For this exercise we take 6 point defects in crystals that contain tellurium and tabulate their maximum atomic spin moment and gap between filled and empty levels, values that were calculated with r2SCAN using GPAW.

```json
[
  {"crystal": "Sr3Te2Se", "crystal structure": "P-6m2", "defect": "Se vacancy, cell of 23 atoms", "max. spin moment of an atom (μB)": 0.0, "gap between filled and empty levels (eV)": 0.242},
  {"crystal": "HgTe", "crystal structure": "P3_221", "defect": "V-doped, cell of 24 atoms", "max. spin moment of an atom (μB)": 2.5, "gap between filled and empty levels (eV)": 0.687},
  {"crystal": "CdCuAgSiTe4", "crystal structure": "I-4", "defect": "Bi-doped, cell of 40 atoms", "max. spin moment of an atom (μB)": 0.1, "gap between filled and empty levels (eV)": 0.035},
  {"crystal": "AlGaTe2", "crystal structure": "–", "defect": "20% Pb, sheet", "max. spin moment of an atom (μB)": 0.1, "gap between filled and empty levels (eV)": 0.444},
  {"crystal": "GeTe", "crystal structure": "R3m", "defect": "V-doped, cell of 32 atoms", "max. spin moment of an atom (μB)": 2.5, "gap between filled and empty levels (eV)": 0.574},
  {"crystal": "ZnTe", "crystal structure": "zinc blende", "defect": "Rh-doped, cell of 32 atoms", "max. spin moment of an atom (μB)": 1.6, "gap between filled and empty levels (eV)": 0.563}
]
```

The gap between filled and empty levels ranges from 0.035 eV for Bi-doped CdCuAgSiTe4 up to 0.687 eV for V-doped HgTe. The gap between filled and empty levels and the maximum atomic spin moment tend to rise together: where the gap between filled and empty levels is larger, the maximum atomic spin moment is usually larger too. One exception is the Se vacancy in Sr3Te2Se compared with Bi-doped CdCuAgSiTe4. Its gap between filled and empty levels of 0.242 eV exceeds the 0.035 eV of Bi-doped CdCuAgSiTe4, while its maximum atomic spin moment of 0.0 μB is smaller than the 0.1 μB of Bi-doped CdCuAgSiTe4.